What follows is a table of elastic constant C13 and formation energy for 8 crystals of space group P4/mmm that contain palladium, all of it calculated with MACE-MPA-0 in MACE 0.3.16.

| crystal | C13 (GPa) | formation energy (eV/atom) |
|---|---|---|
| Fe3Pd4Pt | 149.8 | -0.09 |
| GaPd5P | 115.2 | -0.56 |
| Fe2PdIr | 137.1 | -0.02 |
| Ga6AgPd | 54.0 | -0.13 |
| Fe6CoPd5 | 144.1 | -0.02 |
| TiCo2PdSi8 | 131.5 | -0.34 |
| Fe2NiPd | 130.1 | -0.02 |
| FeCoNi5Pd | 160.3 | -0.01 |

Crystals with a higher elastic constant C13 mostly turn out to have a higher formation energy as well. The tendency does not hold for Fe3Pd4Pt compared with Fe2PdIr. Although the elastic constant C13 of Fe3Pd4Pt is higher (149.8 GPa against 137.1 GPa), its formation energy, -0.09 eV/atom, is lower than the -0.02 eV/atom of Fe2PdIr. The 5 crystals that contain iron have a mean formation energy of -0.03 eV/atom, the others one of -0.34 eV/atom. With an elastic constant C13 of 131.5 GPa for TiCo2PdSi8 and 130.1 GPa for Fe2NiPd, the two are nearly alike in that respect. Their formation energies, -0.34 eV/atom and -0.02 eV/atom, are not. FeCoNi5Pd has the highest formation energy here (-0.01 eV/atom), while GaPd5P sits at the other end with -0.56 eV/atom.